### Crystals of two elements: volumes per atom

Calculations with r2SCAN in the unnamed code give the volumes per atom of the 6 crystals of two elements shown in the table. The mean atomic mass is not a result of the calculations. It follows directly from the chemical formula.

| crystal | mean atomic mass (u) | volume per atom (Å³) |
|---|---|---|
| WSi2 (P6_222) | 80.0 | 13.3 |
| AgCl (NiAs type) | 71.7 | 21.5 |
| NiO2 (C2/m) | 30.2 | 10.3 |
| AgO (zinc blende) | 61.9 | 15.7 |
| BiSe2 (rutile) | 122.3 | 31.8 |
| NiGe (R-3m) | 65.7 | 12.9 |

- A higher mean atomic mass mostly goes with a larger volume per atom in this table.
- Compare WSi2 and AgCl: the mean atomic mass is 80.0 u for WSi2 and 71.7 u for AgCl, so WSi2 has the higher mean atomic mass. Its volume per atom, however, is smaller: 13.3 Å³ against 21.5 Å³.
- Of all entries, BiSe2 has the largest volume per atom (31.8 Å³) and NiO2 the smallest (10.3 Å³).